Density, band gap and volume per atom for a set of crystals that contain caesium

Listed below are 9 crystals that contain caesium. For each, the density, band gap and volume per atom were obtained by calculation with vdW-DF-C09 in SIESTA.

| crystal | structure | density (g/cm³) | band gap (eV) | volume per atom (Å³) |
|---|---|---|---|---|
| CsScSe2 | R-3m | 4.95 | 1.25 | 28.1 |
| Cs2MnTlH6 | Fm-3m | 5.35 | 0.00 | 16.5 |
| Cs3Sn2PbBr9 | P-3m1 | 4.53 | 0.55 | 38.2 |
| Cs2MnTlCl6 | Fm-3m | 4.28 | 0.00 | 28.7 |
| CsCl | rock salt | 3.50 | 4.99 | 40.0 |
| Cs2ClF | P4/mbm | 4.52 | 5.16 | 29.4 |
| CsYSe2 | R-3m | 5.06 | 1.74 | 31.2 |
| CsKCdSe2 | P-4m2 | 4.24 | 0.79 | 34.6 |
| Cs2MnTlF6 | Fm-3m | 5.77 | 0.00 | 18.4 |

- A higher density goes, as a rule, with a smaller volume per atom.
- The tendency does not hold for Cs3Sn2PbBr9 and Cs2MnTlCl6. With a density of 4.53 g/cm³, Cs3Sn2PbBr9 exceeds Cs2MnTlCl6 (4.28 g/cm³), but the volume per atom of Cs3Sn2PbBr9, 38.2 Å³, is larger than that of Cs2MnTlCl6, 28.7 Å³.
- That Cs3Sn2PbBr9 is denser than Cs2MnTlCl6, even with more volume per atom, is explained by the mean atomic masses: 104.2 u for Cs3Sn2PbBr9 and 73.8 u for Cs2MnTlCl6.
- Averaged over the 3 crystals that contain thallium, the volume per atom is 21.2 Å³, compared with 33.6 Å³ for the others.
- Of all crystals listed, CsCl has the largest volume per atom (40.0 Å³) and Cs2MnTlH6 the smallest (16.5 Å³).

Calculations of this kind do not establish whether all of these crystals can be made. Some of them exist only on paper.